**The density and formation energy of crystals of three elements compared**

For this exercise we take 13 crystals of three elements and tabulate their density and formation energy, values that were calculated with r2SCAN using VASP 6.6.1.

| crystal | structure | density (g/cm³) | formation energy (eV/atom) |
|---|---|---|---|
| NaZn3Al | P6/mmm | 4.676 | 0.0371 |
| GaIn3Se4 | I-42m | 5.563 | −0.5730 |
| Ca2GeO4 | Pbam | 4.327 | −2.7080 |
| Zr3WO8 | P1 | 7.061 | −3.2259 |
| Ti3V2Si3 | P6_3/mcm | 4.800 | −0.7955 |
| GaAgTe2 | F-43m | 5.751 | −0.2308 |
| Al6Sb5As | P-62m | 5.197 | −0.0234 |
| V4FeS8 | F-43m | 3.695 | −1.0609 |
| Cu3SbS4 | I-43m | 5.095 | 0.2429 |
| NbMoS3 | P2_1/m | 5.455 | −1.0651 |
| Hf3NbO8 | Cmmm | 9.921 | −3.5135 |
| TlCuSe2 | I-42d | 6.875 | −0.3048 |
| ThFeB4 | Cmmm | 8.567 | −0.4937 |

The density does not follow the formation energy in any obvious way here. If we split the table, the 3 crystals that contain oxygen come to a mean density of 7.103 g/cm³, and the remaining ones to 5.567 g/cm³.